## Crystals that contain indium: elastic constant C33 and volume per atom

Below you'll find elastic constant C33 and volume per atom of 12 crystals that contain indium, as calculated with PBEsol in the unnamed code.

\begin{tabular}{lrrr}
\hline
crystal & structure & C33 (GPa) & volume per atom (Å³) \\
\hline
Ca6InAg & P-6m2 & 48.31 & 31.225 \\
GaInO3 & R3 & 208.19 & 11.569 \\
In5Sb3P2 & R3m & 94.01 & 30.791 \\
InAgSn & R3m & 78.52 & 22.646 \\
AlIn5As3N3 & P3m1 & 160.17 & 20.375 \\
GaInSe3 & P6\_3/mmc & 112.64 & 24.573 \\
YGa2InN4 & P3m1 & 263.30 & 13.960 \\
In3Rh2 & P-3m1 & 243.88 & 18.869 \\
Sc2GaInO6 & R3 & 254.34 & 11.305 \\
In3Cu2 & P-3m1 & 103.18 & 18.942 \\
In2Au2Sn & P-3m1 & 80.51 & 23.194 \\
Y3Sc2InN6 & P3m1 & 354.93 & 12.945 \\
\hline
\end{tabular}

The largest volume per atom in the table belongs to Ca6InAg at 31.225 Å³, and the smallest to Sc2GaInO6 at 11.305 Å³. By and large, the volume per atom is smaller for crystals whose elastic constant C33 is higher. Against the tendency, In5Sb3P2 and InAgSn stand the other way round in volume per atom: In5Sb3P2 has the higher elastic constant C33 (94.01 GPa vs. 78.52 GPa), but a volume per atom of 30.791 Å³, which is larger than 22.646 Å³. Another case that goes against the trend is YGa2InN4 versus GaInO3. YGa2InN4 has the higher elastic constant C33 (263.30 GPa against 208.19 GPa), yet its volume per atom of 13.960 Å³ is larger than the 11.569 Å³ of GaInO3. Mean volume per atom: 15.352 Å³ for the 4 crystals that contain gallium, 22.373 Å³ for all the others.